# Calculated ionisation energy, minimum direct gap and electron affinity of films with (11-20) faces

The table below lists the calculated ionisation energy, minimum direct gap and electron affinity of 8 films with (11-20) faces. All values were obtained with HSE06 in the unnamed code. These calculations start from structures that had previously been relaxed with LDA.

| crystal | crystal structure | film | ionisation energy (eV) | minimum direct gap (eV) | electron affinity (eV) |
|---|---|---|---|---|---|
| Si2Ge3Sn(11-20) | P3m1 | 8.0 Å, H-capped | 4.88 | 1.75 | 3.12 |
| Ga2SbAs(11-20) | – | 8 Å, As at the surface | 5.39 | 2.01 | 3.63 |
| ScInO3(11-20) | R-3 | 10.7 Å | 7.50 | 3.96 | 3.60 |
| GaSb(11-20) | – | 8 Å, Sb at the surface | 5.10 | 1.83 | 3.65 |
| In2S3(11-20) | R-3 | 12.9 Å | 7.25 | 2.05 | 5.20 |
| Ga2SbP(11-20) | – | 8 Å, P at the surface | 5.61 | 2.09 | 3.68 |
| MgSnN2(11-20) | R3m | 10.1 Å | 5.51 | 1.19 | 4.32 |
| Zn2AsBr(11-20) | R3m | 6.1 Å | 5.78 | 2.33 | 3.46 |

When the crystals are compared pairwise, the one with the larger minimum direct gap mostly has the higher ionisation energy too. Against this trend, GaSb(11-20) has a larger minimum direct gap than MgSnN2(11-20) (1.83 eV versus 1.19 eV), and still the ionisation energy of GaSb(11-20) is lower: 5.10 eV against 5.51 eV.